Calculated defect formation energy and maximum shift of a host atom of hydrogen interstitials in crystals that contain sulfur

Listed here are 8 hydrogen interstitials in crystals that contain sulfur together with their defect formation energy and maximum shift of a host atom. All values were obtained from PBE calculations carried out in VASP.

| crystal | crystal structure | defect | defect formation energy (eV) | max. shift of a host atom (Å) |
|---|---|---|---|---|
| ZnCdSeS | P3m1 | H interstitial, cell of 37 atoms | 1.84 | 1.407 |
| Zn4S3O | P-43m | H interstitial, cell of 33 atoms | 0.83 | 0.945 |
| MgCd5Se3S3 | P3m1 | H interstitial, cell of 37 atoms | 1.60 | 0.614 |
| Zn2Cd4SeS5 | Cm | H interstitial, cell of 25 atoms | 1.83 | 0.542 |
| WSn3S8 | R-3m | H interstitial, cell of 25 atoms | −0.38 | 0.361 |
| Lu2CdS4 | spinel | H interstitial, cell of 29 atoms | 1.64 | 0.314 |
| NiS | P4_2/mmc | H interstitial, cell of 33 atoms | −0.03 | 0.074 |
| CaS | I4/mmm | H interstitial, −1.5% biaxial strain in the (001) plane, cell of 33 atoms | 2.08 | 0.069 |

The highest defect formation energy belongs to the H interstitial in CaS (2.08 eV), the lowest to the H interstitial in WSn3S8 (−0.38 eV). No clear relation between the defect formation energy and the maximum shift of a host atom is apparent in this table. The maximum shift of a host atom of the H interstitial in ZnCdSeS is 1.407 Å, that of the H interstitial in Zn2Cd4SeS5 is 0.542 Å, even though their defect formation energy is nearly identical (1.84 eV and 1.83 eV). The 4 crystals that contain cadmium have a mean defect formation energy of 1.73 eV, compared with 0.62 eV for the rest. For the neutral defects listed, energies refer to exchange of atoms with the pure elements.